For 15 films that contain gallium, the minimum direct gap and electron affinity were calculated with PBEsol in Quantum ESPRESSO and collected in the table below.

| crystal | crystal structure | film | minimum direct gap (eV) | electron affinity (eV) |
|---|---|---|---|---|
| AlGaO3(11-20) | R3m | 6.2 Å | 2.41 | 4.5 |
| Al2Ga3P4N(11-20) | R3m | 3.7 Å | 2.29 | 3.6 |
| LiGaS2(11-20) | – | 8 Å, S at the surface | 2.09 | 4.0 |
| GaAl3N4(100) | Pmn2_1 | 4.7 Å | 1.85 | 3.6 |
| Y2AlGaN4(010) | Cm | 3.5 Å | 1.78 | 2.0 |
| AlGa2P3(100) | I-4m2 | 7.7 Å | 1.71 | 4.3 |
| Al2Ga3Sb2As3(11-20) | R3m | 4.1 Å | 1.57 | 3.7 |
| GaIn4Sb3As2(11-20) | R3m | 4.4 Å | 1.42 | 3.8 |
| GaAs(11-20) | wurtzite | 6.0 Å | 1.30 | 4.5 |
| GaIn3P4(010) | Cm | 6.1 Å | 1.18 | 4.4 |
| GaInSbAs(11-20) | P3m1 | 8.6 Å | 1.05 | 3.9 |
| Ga2InAs2P(100) | Imm2 | 6.1 Å | 0.82 | 4.8 |
| Ga2InP3(100) | I-4m2 | 5.9 Å | 0.77 | 5.0 |
| Ga2AsN(11-20) | R3m | 5.4 Å | 0.53 | 4.6 |
| Ga2InSbP2(11-20) | P3m1 | 6.1 Å | 0.22 | 4.8 |

Of all entries, Ga2InP3(100) had the largest electron affinity, at 5.0 eV, and Y2AlGaN4(010) the smallest, at 2.0 eV. A larger electron affinity tended to go with a smaller minimum direct gap in this table. AlGaO3(11-20) and Al2Ga3Sb2As3(11-20) did not fit this. The electron affinity of AlGaO3(11-20) was larger (4.5 eV against 3.7 eV), but its minimum direct gap, 2.41 eV, was larger than the 1.57 eV of Al2Ga3Sb2As3(11-20).